### Crystals of space group I-4m2: band gap and density

The table holds the band gap and density of 8 crystals of space group I-4m2. All values are my own calculations with MS2, run in VASP.

```
crystal    band gap (eV)  density (g/cm³)
Y2VAsO8              3.6             4.49
AlGa2As3             1.4             4.77
TaWO4                0.0            10.62
NbWO4                0.0             8.33
Si3Ge5Sn2            0.4             4.73
Y2GaInN4             1.6             6.68
HfPtRuSi2            0.0            11.62
VWO4                 0.0             8.04
```

- Of all entries, HfPtRuSi2 comes out with the highest density (11.62 g/cm³), while Y2VAsO8 has the lowest (4.49 g/cm³).
- On the whole, the density is lower where the band gap is larger.
- Y2GaInN4 does not fit this: its band gap is larger than that of Si3Ge5Sn2 (1.6 eV against 0.4 eV), yet its density is higher (6.68 g/cm³ against 4.73 g/cm³).
- Averaged over the 3 crystals that contain tungsten, the density is 9.00 g/cm³. For the rest it is 6.46 g/cm³.
- The series VWO4 8.04 g/cm³, NbWO4 8.33 g/cm³, TaWO4 10.62 g/cm³ shows the density rising with each heavier element of the group.